## Calculated defect formation energy and maximum shift of a host atom for point defects in crystals that contain silicon

For 8 point defects in crystals that contain silicon, the defect formation energy and maximum shift of a host atom were calculated with SevenNet-l3i5 in SevenNet and are given in the table.

| crystal | crystal structure | defect | defect formation energy (eV) | max. shift of a host atom (Å) |
|---|---|---|---|---|
| LaIrSi3 | I4mm | Si vacancy (4-fold site), cell of 24 atoms | 1.4 | 0.1 |
| TiNbSi4 | Amm2 | Si vacancy (site 2 of 4), cell of 29 atoms | 1.0 | 0.2 |
| Si3GeO8 | C2/m | Ge-on-Si antisite (site 2 of 2), cell of 36 atoms | 3.1 | 0.1 |
| Si2C3 | I-4m2 | He interstitial, cell of 51 atoms | 3.5 | 0.1 |
| SiGe2Pb | Pmn2_1 | Pb-on-Si antisite, cell of 32 atoms | 0.6 | 0.4 |
| Li2Si | R-3m | Si-on-Li antisite (13-fold site), cell of 24 atoms | 0.1 | 1.1 |
| Si | R-3 | H interstitial, cell of 33 atoms | -1.1 | 0.5 |
| Si4SnC5 | Cm | Si vacancy (site 3 of 4), cell of 29 atoms | 6.9 | 0.3 |

Where the maximum shift of a host atom is larger, the defect formation energy is usually lower. This does not hold for the Si vacancy in Si4SnC5 and the Si vacancy in LaIrSi3. The maximum shift of a host atom of the Si vacancy in Si4SnC5 is larger, 0.3 Å against 0.1 Å, while its defect formation energy is higher, 6.9 eV against 1.4 eV.

Defect energies are given for neutral defects, with atoms exchanged with the pure elements.